## Values of density and volume per atom for crystals that contain barium

The following table covers 11 crystals that contain barium. It shows their calculated density and volume per atom, obtained with r2SCAN+SOC in the unnamed plane-wave code. Keep in mind that the mean atomic mass is fixed by the formula. It is not an outcome of the calculations.

```
crystal,structure,mean atomic mass (u),density (g/cm³),volume per atom (Å³)
BaTiO3,P4mm,46.6,5.966,12.98
BaNaNb2O6,P4/mmm,44.2,5.609,13.09
BaTiO3,R-3,46.6,5.383,14.39
Ba2ZrSnO6,Fm-3m,58.1,6.669,14.46
BaZrO3,I4/mcm,55.3,6.178,14.87
Ba2IrO4,I4/mmm,75.8,8.169,15.42
BaSrO2,P-6m2,64.2,5.709,18.68
BaAl3Cu,I4mm,56.4,4.259,21.98
BaAsF,Cmcm,77.1,5.331,24.01
BaNa3Sr2P3,Amm2,52.7,3.318,26.39
BaCuSn3,I4mm,111.4,6.879,26.89
```

The volume per atom and the mean atomic mass tend to move together. A crystal with a larger volume per atom usually has a higher mean atomic mass as well. Not every pair fits. Compare BaNa3Sr2P3 (volume per atom 26.39 Å³, mean atomic mass 52.7 u) with Ba2IrO4 (volume per atom 15.42 Å³, mean atomic mass 75.8 u). The volume per atom is larger for BaNa3Sr2P3, and yet the mean atomic mass is lower. For the volume per atom, a mean of 14.84 Å³ holds for the 7 crystals that contain oxygen, and a mean of 24.82 Å³ for the others. Compare BaNa3Sr2P3 with BaCuSn3. With a volume per atom of 26.39 Å³ and 26.89 Å³, the two are close. With a mean atomic mass of 52.7 u and 111.4 u, they are not.